### Calculated Poisson's ratio, lattice parameter a and shear modulus for crystals of space group P-43m that contain tellurium

The table below gives the Poisson's ratio, lattice parameter a and shear modulus of 7 crystals of space group P-43m that contain tellurium, calculated with PET-OMAD-S in UPET.

```
crystal   Poisson's ratio   a (Å)  shear modulus (GPa)
MgCd3Te4             0.36  6.4807                   12
Zn3HgTe4             0.32  6.1841                   20
Zn3CdTe4             0.30  6.1801                   22
Zn4Te3Se             0.30  5.9670                   24
Zn4Te3S              0.30  5.8972                   25
Zn4Te3O              0.30  5.6898                   28
Zn4TeS3              0.31  5.5402                   29
```

Listing the crystals by lattice parameter a and then by shear modulus produces the same sequence read in opposite directions.